The table reports density and mean nearest-neighbour distance for 13 crystals of space group P4/mmm. These values were not measured but calculated, with vdW-DF-C09 in SIESTA 5.4.2. The mean atomic mass listed in the table is obtained from the formula alone, not from the calculations.

```
crystal     density (g/cm³)  mean nearest-neighbour distance (Å)  mean atomic mass (u)
Re3MoO12                6.6                                 1.87                    53
Sr2HfTiO6               6.4                                 2.13                    50
CaPbSe2                 6.1                                 3.01                   101
CoMo3                  10.1                                 2.65                    87
SrHfSnPbO6              8.2                                 2.22                    69
Ba2HfPbO6               8.3                                 2.27                    76
InCuPt2                15.3                                 2.77                   142
CrCdO2                  6.9                                 2.08                    49
InAs                    6.6                                 2.87                    95
ZnCu2WO4                9.0                                 2.06                    55
BaSrSeO                 5.0                                 2.93                    80
WSO2                    6.0                                 2.01                    62
RhRe                   17.1                                 2.67                   145
```

Crystals with a larger mean nearest-neighbour distance tend to have a higher mean atomic mass as well. Counter to the trend, Sr2HfTiO6 shows a mean atomic mass of 50 u, which is lower than the 62 u found for WSO2, even though Sr2HfTiO6 has the larger mean nearest-neighbour distance (2.13 Å against 2.01 Å).

Values of the mean nearest-neighbour distance range from 1.87 Å for Re3MoO12 to 3.01 Å for CaPbSe2. Despite almost equal mean nearest-neighbour distances, 2.65 Å for CoMo3 and 2.67 Å for RhRe, the two differ markedly in mean atomic mass: 87 u against 145 u. Whether all of these crystals can be made is not shown by calculations of this kind, and several exist only on paper.